Current results on maximum gap near the Fermi level, distance to the site's neighbours and maximum atomic spin moment for manganese-doped crystals that contain selenium

Below are the maximum gap near the Fermi level, distance to the site's neighbours and maximum atomic spin moment for 6 manganese-doped crystals that contain selenium. I obtained every value from r2SCAN calculations run in the unnamed plane-wave code.

| crystal | crystal structure | defect | max. gap near the Fermi level (eV) | mean distance to neighbours (Å) | max. spin moment of an atom (μB) |
|---|---|---|---|---|---|
| Cd4SeS3 | Pmm2 | Mn-doped, cell of 32 atoms | 1.254 | 2.437 | 4.244 |
| Cu3PSe4 | Pmn2_1 | Mn-doped, cell of 32 atoms | 0.231 | 2.484 | 4.146 |
| ZnSe | wurtzite | Mn-doped, cell of 36 atoms | 1.770 | 2.519 | 4.413 |
| MgSe | zinc blende | Mn-doped, cell of 54 atoms | 2.898 | 2.553 | 4.468 |
| ScBiSb2Se6 | – | Mn-doped, sheet, cell of 40 atoms | 0.749 | 2.676 | 3.944 |
| CdSe | wurtzite | Mn-doped, cell of 36 atoms | 1.021 | 2.553 | 4.457 |

Among these results, Mn-doped Cu3PSe4 has the smallest maximum gap near the Fermi level (0.231 eV) and Mn-doped MgSe the largest maximum gap near the Fermi level (2.898 eV). I see a general tendency for a larger maximum atomic spin moment to go with a larger maximum gap near the Fermi level. The trend fails for Mn-doped Cu3PSe4 and Mn-doped ScBiSb2Se6. Mn-doped Cu3PSe4 leads in maximum atomic spin moment, 4.146 μB to 3.944 μB, and yet its maximum gap near the Fermi level of 0.231 eV is smaller than the 0.749 eV of Mn-doped ScBiSb2Se6. Although Mn-doped MgSe (4.468 μB) and Mn-doped CdSe (4.457 μB) are nearly equal in maximum atomic spin moment, they differ clearly in maximum gap near the Fermi level, with 2.898 eV and 1.021 eV respectively.